For 11 strontium-doped crystals, the density of states near the Fermi level and distance to the site's neighbours were calculated with PBE. The program used was the unnamed code. The table below shows the results.

| crystal | crystal structure | defect | DOS within 0.4 eV of the Fermi level (states/eV per atom) | mean distance to neighbours (Å) |
|---|---|---|---|---|
| CaSi2 | R-3m | Sr-doped, cell of 24 atoms | 0.2 | 3.135 |
| LaZnSbS | P4/nmm | Sr-doped, cell of 32 atoms | 0.2 | 2.893 |
| BaZnCuAs2 | I-4m2 | Sr-doped, cell of 25 atoms | 0.4 | 3.704 |
| BaPd2As2 | I4/mmm | Sr-doped, cell of 25 atoms | 0.5 | 3.494 |
| LaPd2Ge2 | I4/mmm | Sr-doped, cell of 25 atoms | 0.6 | 3.384 |
| Y3ScCu4 | Im-3m | Sr-doped, cell of 32 atoms | 0.8 | 3.216 |
| LaHg2 | P6/mmm | Sr-doped, −3% biaxial strain in the (0001) plane, cell of 36 atoms | 0.8 | 3.553 |
| LaZn | CsCl type | Sr-doped, cell of 32 atoms | 1.0 | 3.314 |
| La5Pb3 | P6_3/mcm | Sr-doped, cell of 32 atoms | 1.0 | 3.522 |
| La5Sb3 | P6_3/mcm | Sr-doped, cell of 32 atoms | 1.0 | 3.425 |
| YNi5 | P6/mmm | Sr-doped, cell of 36 atoms | 1.2 | 3.088 |

The distance to the site's neighbours does not follow the density of states near the Fermi level in any clear way for these crystals.